**Density and Fermi velocity of crystals that contain zinc**

Using AM05 as implemented in VASP 6.6.1, we obtain the density and Fermi velocity of 16 crystals that contain zinc, shown in the table.

| crystal | density (g/cm³) | mean Fermi velocity (×10⁵ m/s) |
|---|---|---|
| ZnGa2Ni (P-3m1) | 7.09 | 8.132 |
| Mn2ZnNi (P4/mmm) | 7.92 | 2.900 |
| ZnS (rock salt) | 5.11 | 3.597 |
| Zn2NiCu (Pmmm) | 8.82 | 6.706 |
| Ti2ZnPd (P4/mmm) | 7.36 | 2.701 |
| V3Zn (Cu3Au type) | 6.95 | 2.435 |
| ZnNiAg2 (P4/mmm) | 9.97 | 6.437 |
| ZnNi (P4/mmm) | 8.97 | 7.266 |
| YZn (CsCl type) | 5.83 | 2.895 |
| ZnCoTe2 (P-3m1) | 8.07 | 4.487 |
| ZnTe (rock salt) | 7.05 | 6.615 |
| ZnCu (CsCl type) | 8.66 | 13.516 |
| ZnNiPd2 (P4/mmm) | 10.73 | 2.745 |
| ZnAg (CsCl type) | 9.48 | 14.663 |
| ZnNiCu2 (P4/mmm) | 9.14 | 6.353 |
| ZnNiRu2 (P4/mmm) | 10.79 | 3.150 |

Across the table, the Fermi velocity does not follow the density in any clear way. Of all crystals listed, ZnNiRu2 shows the highest density, at 10.79 g/cm³, while ZnS shows the lowest, at 5.11 g/cm³. Close agreement in density, 8.82 g/cm³ for Zn2NiCu and 8.66 g/cm³ for ZnCu, comes with a clear difference in Fermi velocity, 6.706 ×10⁵ m/s and 13.516 ×10⁵ m/s. Averaged over the 8 crystals that contain nickel, the density is 9.18 g/cm³, compared with 7.31 g/cm³ for the rest.